**Comparison of Poisson's ratio and transverse speed of sound across crystals that contain silicon**

The table below lists the Poisson's ratio and transverse speed of sound of 15 crystals that contain silicon, as calculated with PBE in CP2K 2026.2. The column of mean atomic masses was derived from the formulas, not from the calculations.

| crystal | Poisson's ratio | mean atomic mass (u) | transverse speed of sound (km/s) |
|---|---|---|---|
| SiSnC2 (I-42d) | 0.181 | 43 | 4.93 |
| Si5Ge3 (P-43m) | 0.197 | 45 | 4.14 |
| SiGe3 (P-4m2) | 0.197 | 61 | 3.37 |
| ZrSiCN (P4/mmm) | 0.208 | 36 | 5.28 |
| ZrSiSe (P4/nmm) | 0.210 | 66 | 3.04 |
| Si5Sn3 (Pm) | 0.228 | 62 | 3.17 |
| SiGe (Imm2) | 0.240 | 50 | 3.43 |
| SiSn (Imm2) | 0.253 | 73 | 2.65 |
| YNi2Si2 (I4/mmm) | 0.275 | 52 | 3.53 |
| YTaSi2O8 (I-4m2) | 0.296 | 38 | 4.11 |
| YPd2Si2 (I4/mmm) | 0.321 | 72 | 2.79 |
| SiCO4 (F-43m) | 0.329 | 17 | 5.65 |
| CoRuSi2 (P4/mmm) | 0.349 | 54 | 3.17 |
| HfSiO4 (F-43m) | 0.404 | 45 | 2.60 |
| Pt2SiGe (P4/mmm) | 0.450 | 123 | 1.12 |

The highest transverse speed of sound in the table is found for SiCO4, at 5.65 km/s, and the lowest transverse speed of sound for Pt2SiGe, at 1.12 km/s. If the crystals are compared pairwise, the one with the higher transverse speed of sound mostly has the lower mean atomic mass. If SiGe3 is compared with HfSiO4, the tendency is seen to be reversed. The transverse speed of sound of SiGe3 (3.37 km/s) is higher than that of HfSiO4 (2.60 km/s), whereas its mean atomic mass (61 u) is higher than that of HfSiO4 (45 u).